The following table gives calculated substitution energy and maximum atomic spin moment for 15 gallium-doped crystals. The calculations used PBEsol as implemented in the unnamed plane-wave code.

| crystal | crystal structure | defect | substitution energy (eV) | max. spin moment of an atom (μB) |
|---|---|---|---|---|
| La2Ti2O7 | Cmc2_1 | Ga-doped, cell of 44 atoms | 6.1 | 0.316 |
| SiO2 | C222_1 | Ga-doped, cell of 36 atoms | 5.8 | 0.131 |
| YScSi2O7 | C2 | Ga-doped, cell of 33 atoms | 5.7 | 0.284 |
| Si2GeO6 | C2 | Ga-doped, cell of 36 atoms | 2.1 | 0.115 |
| Sr4SnO6 | R-3c | Ga-doped, cell of 44 atoms | 1.6 | 0.087 |
| Al6Co3NiRu2 | Pmmm | Ga-doped, cell of 24 atoms | 0.5 | 0.167 |
| Sn3N4 | P31c | Ga-doped, cell of 28 atoms | 0.5 | 0.219 |
| MnAlFe2 | Immm | Ga-doped, +0.75% biaxial strain in the (100) plane, cell of 32 atoms | 0.4 | 2.131 |
| MnCo2Ge | Heusler | Ga-doped, cell of 32 atoms | 0.0 | 2.945 |
| Mn3Sn | P6_3/mmc | Ga-doped, cell of 24 atoms | -0.2 | 1.649 |
| MnSnO3 | R3c | Ga-doped, cell of 40 atoms | -0.6 | 3.859 |
| FeCoPt2 | P4/mmm | Ga-doped, cell of 32 atoms | -0.8 | 2.998 |
| FeCo3 | P-6m2 | Ga-doped, cell of 36 atoms | -0.8 | 2.200 |
| Fe2CoNi2 | I4/mmm | Ga-doped, cell of 25 atoms | -0.9 | 2.443 |
| BiFeO3 | R3c | Ga-doped, cell of 40 atoms | -1.3 | 3.606 |

Crystals with a higher substitution energy generally have a smaller maximum atomic spin moment. One departure from the trend concerns Ga-doped La2Ti2O7 and Ga-doped Sr4SnO6. The substitution energy is 6.1 eV for Ga-doped La2Ti2O7 and 1.6 eV for Ga-doped Sr4SnO6, while the maximum atomic spin moment is 0.316 μB and 0.087 μB respectively, so the maximum atomic spin moment of Ga-doped La2Ti2O7 is larger. Of the entries, 3 contain silicon. Their substitution energy averages 4.5 eV, against 0.4 eV for the others.

The energies listed apply to neutral defects, taking the pure elements as the source and sink of exchanged atoms.